# Minimum direct gaps for a set of crystals that contain lithium

For 7 crystals that contain lithium, the table gives minimum direct gaps. The values come from LDA calculations that I run in SIESTA 5.4.2. Before these calculations, PBE+D3(BJ) serves to relax the crystal structures. I include the mean atomic mass for comparison, but it comes straight from the formula, not from the calculations.

| crystal | structure | minimum direct gap (eV) | mean atomic mass (u) |
|---|---|---|---|
| LiInPI | R3m | 0.875 | 70 |
| LiInPBr | R3m | 1.199 | 58 |
| NaLiNb2Br12 | Pc | 1.335 | 73 |
| LiInPCl | R3m | 1.450 | 47 |
| LiYPCl | R3m | 2.195 | 41 |
| LiInP2O6 | C2 | 2.399 | 28 |
| Li2TiWF12 | R-3m | 2.485 | 30 |

Of all the crystals here, Li2TiWF12 comes out with the largest minimum direct gap (2.485 eV), while LiInPI has the smallest (0.875 eV). Crystals with a larger minimum direct gap mostly have a lower mean atomic mass, though not without exception. Against this tendency, NaLiNb2Br12 has a larger minimum direct gap than LiInPI (1.335 eV against 0.875 eV) and yet a higher mean atomic mass (73 u against 70 u). Take LiInPCl 1.450 eV, LiInPBr 1.199 eV, LiInPI 0.875 eV: one element moves down its group, and each step lowers the minimum direct gap.